### Crystals that contain tungsten: bulk modulus and maximum zone-centre phonon frequency without LO shift

Below are 14 crystals that contain tungsten. We calculated their bulk modulus and maximum zone-centre phonon frequency without LO shift with PET-OMAD-S, using UPET. No calculation is needed for the mean atomic mass. The formula gives it.

| crystal | structure | bulk modulus (GPa) | mean atomic mass (u) | max. phonon at Γ, no LO shift (cm⁻¹) |
|---|---|---|---|---|
| NbW | Fd-3m | 218 | 138.37 | 241.06 |
| TiW3C2N2 | P3m1 | 325 | 81.43 | 721.93 |
| Ag2W3O9 | P-3m1 | 235 | 65.09 | 863.93 |
| VWSi4 | Cmmm | 196 | 57.85 | 422.31 |
| ZrHfV2W2 | Pmma | 176 | 123.21 | 324.51 |
| BaHf2W2S6 | P4/mmm | 100 | 95.85 | 394.87 |
| TaW2MoP4 | Cm | 224 | 96.06 | 434.66 |
| VWO4 | Cmmm | 253 | 49.80 | 703.81 |
| AgW2O6 | Fm-3m | 235 | 63.50 | 963.81 |
| Zr3WN4 | P-6m2 | 257 | 64.19 | 626.19 |
| HfWC | P3m1 | 222 | 124.78 | 636.42 |
| WMo2N3 | Cmc2_1 | 353 | 69.63 | 628.74 |
| WMoSi4 | Cmmm | 209 | 65.36 | 419.58 |
| Ta2W3Si5Ge5 | Cm | 185 | 94.47 | 363.11 |

As a rule, a higher bulk modulus comes with a higher maximum zone-centre phonon frequency without LO shift. There may be exceptions. Take WMo2N3 and AgW2O6. The bulk modulus of WMo2N3 is higher (353 GPa vs. 235 GPa), but its maximum zone-centre phonon frequency without LO shift is lower (628.74 cm⁻¹ vs. 963.81 cm⁻¹). This goes against the trend.

Similar bulk modulus does not mean similar maximum zone-centre phonon frequency without LO shift. NbW has 218 GPa and HfWC has 222 GPa. But the maximum zone-centre phonon frequency without LO shift is 241.06 cm⁻¹ for NbW and 636.42 cm⁻¹ for HfWC. Of the crystals listed, 3 contain nitrogen. Their bulk modulus averages 312 GPa, against 205 GPa for the others. BaHf2W2S6 has the lowest bulk modulus of all entries. WMo2N3 has the highest bulk modulus.